**A table of crystals of space group P2/m and their density and maximum zone-centre phonon frequency without LO shift**

This table collects 10 crystals of space group P2/m together with their density and maximum zone-centre phonon frequency without LO shift. The values come from calculations with PET-MAD-S 1.6, run in UPET 0.3.1.

```
crystal   density (g/cm³)  max. phonon at Γ, no LO shift (cm⁻¹)
YSc4BN6              4.47                                   704
Y2ScBN4              4.94                                   692
Y2ScAlN4             5.17                                   653
LuYF6                5.53                                   466
AgAuB4C4             5.71                                  1048
Y2ScGaN4             5.74                                   624
Pb2SeS               7.75                                   201
W3MoSi8              9.07                                   442
WMo7                11.20                                   226
Ta5W3               17.64                                   157
```

The density runs from 4.47 g/cm³ for YSc4BN6 up to 17.64 g/cm³ for Ta5W3. There is a tendency here: a higher density usually goes along with a lower maximum zone-centre phonon frequency without LO shift.

AgAuB4C4 and Y2ScBN4 go against this. With 5.71 g/cm³, AgAuB4C4 has the higher density (for Y2ScBN4 it is 4.94 g/cm³), but the maximum zone-centre phonon frequency without LO shift of AgAuB4C4, 1048 cm⁻¹, is higher than that of Y2ScBN4, 692 cm⁻¹. Look at the series Y2ScBN4 4.94 g/cm³, Y2ScAlN4 5.17 g/cm³, Y2ScGaN4 5.74 g/cm³. Only one element is swapped, each time for the next one down its group, and the density goes up every time. Calculations of this kind say nothing about whether each of these crystals can be made, and some of them exist only on paper.